# Mean nearest-neighbour distance and density in a set of crystals of space group P3m1

Using VASP 6.6.1 with PBE+D3(BJ), the mean nearest-neighbour distance and density of 12 crystals of space group P3m1 were calculated, and they are listed in the following table. The column for mean atomic mass follows from the formula of each crystal and does not depend on the calculations.

```
crystal	mean nearest-neighbour distance (Å)	mean atomic mass (u)	density (g/cm³)
Al3Ga5S8	2.329	42.9	3.334
LiAsO2	1.936	28.5	3.654
Ti3VSe3S5	2.436	49.3	4.322
GeSnAs2	2.525	85.3	4.826
SnPI	2.781	92.2	5.477
As2PI	2.655	76.9	5.624
Nb3MoSe4S4	2.503	68.2	5.777
Cd2Hg2TeS3	2.582	106.2	6.352
Mo4Te2Se3S3	2.511	81.0	6.804
W2Mo2Se3S5	2.448	79.7	7.269
SiGePb2C4	2.019	70.4	7.915
Ta2TeSe2S	2.587	113.3	8.756
```

The mean nearest-neighbour distance of SnPI, 2.781 Å, is the largest value in the table, and that of LiAsO2, 1.936 Å, is the smallest. The mean nearest-neighbour distance and the mean atomic mass tend to rise together: a larger mean nearest-neighbour distance usually goes with a higher mean atomic mass.

As2PI goes against this tendency: its mean nearest-neighbour distance is larger than that of GeSnAs2 (2.655 Å against 2.525 Å), yet its mean atomic mass is lower (76.9 u against 85.3 u). The tendency also fails for Ti3VSe3S5 and SiGePb2C4. Although Ti3VSe3S5 has the larger mean nearest-neighbour distance, 2.436 Å against 2.019 Å for SiGePb2C4, its mean atomic mass of 49.3 u is lower than that of SiGePb2C4, which is 70.4 u.